Below you'll find surface energy and mean nearest-neighbour distance of 18 films with (100) faces that contain oxygen, as calculated with MACE-MPA-0 in MACE 0.3.16.

| crystal | crystal structure | film | surface energy (J/m²) | mean nearest-neighbour distance (Å) |
|---|---|---|---|---|
| MgGeO3(100) | C2/m | 18.5 Å | 0.28 | 1.827 |
| CuBiSeO(100) | P4/nmm | 7.9 Å | 0.33 | 2.298 |
| HfTiO4(100) | Pmn2_1 | 5.8 Å | 0.38 | 1.859 |
| ScAlO3(100) | C2/m | 6.2 Å | 0.47 | 1.848 |
| SnSiO4(100) | I-4 | 5.3 Å | 0.57 | 1.715 |
| CeO2(100) | I4_1/amd | 8.5 Å | 0.60 | 2.161 |
| Sr4As2O(100) | I4/mmm | 12.2 Å | 0.60 | 2.746 |
| LaAgSO(100) | P4/nmm | 4.1 Å | 0.61 | 2.380 |
| TiSnO4(100) | I-4m2 | 5.8 Å | 0.70 | 1.942 |
| TaAlO4(100) | I-4m2 | 7.6 Å | 0.80 | 1.870 |
| Sc2O3(100) | C2/m | 11.3 Å | 1.00 | 2.052 |
| NbO2(100) | C2/m | 12.2 Å | 1.03 | 1.941 |
| SrHfO3(100) | I4/mcm | 5.7 Å | 1.04 | 2.096 |
| TiIrO4(100) | Cmmm | 9.6 Å | 1.06 | 1.952 |
| IrWO4(100) | Cmmm | 13.2 Å | 1.09 | 1.993 |
| SrZrO3(100) | Pnma | 8.8 Å | 1.09 | 2.143 |
| SnO2(100) | Pbcn | 9.6 Å | 1.58 | 2.035 |
| SiO2(100) | Pna2_1 | 10.3 Å | 1.81 | 1.586 |

The highest surface energy in the table belongs to SiO2(100) at 1.81 J/m², and the lowest to MgGeO3(100) at 0.28 J/m². In this table, mean nearest-neighbour distance and surface energy don't appear to be related in any clear way.